**Survey of films with (010) faces with respect to work function and density of states near the Fermi level**

The table below lists the work function and density of states near the Fermi level of 10 films with (010) faces, calculated with vdW-DF-C09 in SIESTA. The geometries were taken from an earlier relaxation carried out with PBE.

| crystal | crystal structure | film | work function (eV) | DOS within 0.2 eV of the Fermi level (states/eV per atom) |
|---|---|---|---|---|
| Zr2HfTiN2(010) | Amm2 | 11.5 Å | 2.8 | 0.80 |
| ZrGa2(010) | Cmmm | 6.5 Å | 3.8 | 0.38 |
| TiSiGe(010) | Imm2 | 7.0 Å | 4.2 | 0.58 |
| TiTaO4(010) | Cmmm | 13.6 Å | 4.4 | 0.43 |
| HfVSi4(010) | Amm2 | 3.6 Å | 4.4 | 1.25 |
| Al2CoCu(010) | Pmc2_1 | 5.1 Å | 4.4 | 0.75 |
| HgPd2Pt(010) | C2/m | 8.7 Å | 4.6 | 1.11 |
| FeHSe2(010) | Pnnm | 5.9 Å | 4.9 | 0.93 |
| CoReP(010) | Pnma | 5.7 Å | 5.1 | 1.15 |
| CuAsS(010) | Pnma | 7.7 Å | 5.2 | 0.32 |

For the crystals listed, the density of states near the Fermi level gives no reliable indication of the work function. The 3 crystals that contain titanium have a mean work function of 3.8 eV, compared with 4.6 eV for the remaining ones.